Listed below are 21 tin-doped crystals together with their change in volume per atom, distance to the site's neighbours and density of states near the Fermi level. The values come from PBEsol calculations performed in the unnamed code.

| crystal | crystal structure | defect | change in volume (%) | mean distance to neighbours (Å) | DOS within 0.4 eV of the Fermi level (states/eV per atom) |
|---|---|---|---|---|---|
| Zr2InC | P6_3/mmc | Sn-doped, cell of 32 atoms | −0.270 | 3.234 | 0.31 |
| MnCuSb | half-Heusler | Sn-doped, cell of 24 atoms | −0.166 | 2.592 | 0.49 |
| In7Sb2As5 | C2/m | Sn-doped, cell of 28 atoms | 0.029 | 3.000 | 0.50 |
| Bi2TeO2 | I4/mmm | Sn-doped, cell of 25 atoms | 0.357 | 2.292 | 0.20 |
| Ti3GeC2 | P6_3/mmc | Sn-doped, cell of 48 atoms | 1.054 | 2.938 | 0.30 |
| Ga2Mo2C | P6_3/mmc | Sn-doped, cell of 40 atoms | 1.294 | 2.915 | 0.42 |
| Al5Mo | P6_322 | Sn-doped, cell of 36 atoms | 1.382 | 2.840 | 0.20 |
| RhGe | P2_13 | Sn-doped, cell of 32 atoms | 1.439 | 2.850 | 0.33 |
| IrGe4 | P3_121 | Sn-doped, cell of 30 atoms | 1.468 | 2.676 | 0.25 |
| Nb3Si | Pm-3n | Sn-doped, cell of 32 atoms | 1.607 | 2.924 | 1.06 |
| TiSiGe | F222 | Sn-doped, cell of 36 atoms | 1.931 | 2.803 | 0.38 |
| MnAl12 | Im-3 | Sn-doped, cell of 26 atoms | 2.070 | 2.860 | 0.32 |
| AlCu | C2/m | Sn-doped, cell of 30 atoms | 2.145 | 2.772 | 0.21 |
| NiPdGe | P4/nmm | Sn-doped, cell of 24 atoms | 2.239 | 2.600 | 0.24 |
| GaIn2Sb3 | P3m1 | Sn-doped, cell of 24 atoms | 2.510 | 2.882 | 0.13 |
| Pt2Si | I4/mmm | Sn-doped, cell of 24 atoms | 2.527 | 2.759 | 0.37 |
| TiS | WC type | Sn-doped, cell of 36 atoms | 2.531 | 2.620 | 0.36 |
| Ti5Se4 | I4/m | Sn-doped, cell of 27 atoms | 2.613 | 2.822 | 0.67 |
| FeSi | CsCl type | Sn-doped, cell of 32 atoms | 2.950 | 2.469 | 0.53 |
| SrCuP | P6_3/mmc | Sn-doped, cell of 24 atoms | 3.752 | 2.533 | 0.20 |
| Co3Si | P6_3/mmc | Sn-doped, cell of 24 atoms | 5.317 | 2.547 | 1.38 |

The highest density of states near the Fermi level in the table belongs to Sn-doped Co3Si (1.38 states/eV per atom), and the lowest to Sn-doped GaIn2Sb3 (0.13 states/eV per atom). Within this table, knowing the density of states near the Fermi level of a crystal gives little indication of its change in volume per atom. Of the crystals in the table, 5 contain silicon. Their mean density of states near the Fermi level is 0.74 states/eV per atom, while that of the rest is 0.32 states/eV per atom.